For 8 crystals that contain silicon, the shear modulus and transverse speed of sound given here were obtained from calculations with PBEsol, performed in the unnamed code.

| crystal | shear modulus (GPa) | transverse speed of sound (km/s) |
|---|---|---|
| WSi2 (I4/mmm) | 200.78 | 4.5 |
| Ca6SiGeN2 (Fm-3m) | 41.31 | 3.8 |
| MoSiGe (Fdd2) | 100.60 | 3.6 |
| TiNbSi4 (F222) | 129.51 | 5.1 |
| CuAgHgSiTe4 (I-4) | 18.28 | 1.7 |
| GaCuSiSe4 (I-4) | 25.97 | 2.3 |
| MgZnSi2Sb2As2 (C2) | 28.11 | 2.5 |
| VRuSi (half-Heusler) | 37.74 | 2.4 |

The highest transverse speed of sound in the table belongs to TiNbSi4, with 5.1 km/s. The lowest transverse speed of sound is that of CuAgHgSiTe4, with 1.7 km/s. In general, the shear modulus tends to be higher where the transverse speed of sound is higher. A counterexample is provided by Ca6SiGeN2 and MoSiGe. With a transverse speed of sound of 3.8 km/s, Ca6SiGeN2 exceeds the 3.6 km/s of MoSiGe in this respect, yet its shear modulus is lower: 41.31 GPa, as opposed to 100.60 GPa for MoSiGe.